## Calculated refractive index and band gap of crystals of three elements

Here we collect 13 crystals of three elements together with their refractive index and band gap. Every value was calculated with AK13, using VASP. Before these calculations, the structures were relaxed with a different method, r2SCAN.

| crystal | structure | long-wavelength refractive index | band gap (eV) |
|---|---|---|---|
| Ca2CdO3 | P-3m1 | 1.95 | 3.6 |
| Ba2Ag2O3 | C2/m | 1.96 | 2.8 |
| CdCN2 | R-3m | 1.97 | 3.0 |
| Mg3BN3 | P4/mmm | 2.04 | 1.8 |
| BaSnO3 | cubic perovskite | 2.05 | 1.7 |
| ScNbO4 | P2/c | 2.24 | 3.8 |
| Al2TeSe4 | I4/m | 2.58 | 2.1 |
| CsBe4P3 | P4/mmm | 2.58 | 1.4 |
| CaAl2C2 | P-3m1 | 2.77 | 1.5 |
| ZrIrSb | half-Heusler | 3.91 | 1.5 |
| TiIrSb | half-Heusler | 4.10 | 1.0 |
| NbRuP | half-Heusler | 4.53 | 0.4 |
| NbRuAs | half-Heusler | 4.60 | 0.5 |

On the whole, the band gap is smaller where the refractive index is higher, although this is a tendency and not a strict rule. ScNbO4 and Ba2Ag2O3 go against the tendency. Although the refractive index of ScNbO4 is higher (2.24 versus 1.96), its band gap is larger than that of Ba2Ag2O3 (3.8 eV versus 2.8 eV).

The band gap ranges from 0.4 eV for NbRuP up to 3.8 eV for ScNbO4. The 4 crystals that contain oxygen have a mean band gap of 3.0 eV, the others one of 1.5 eV.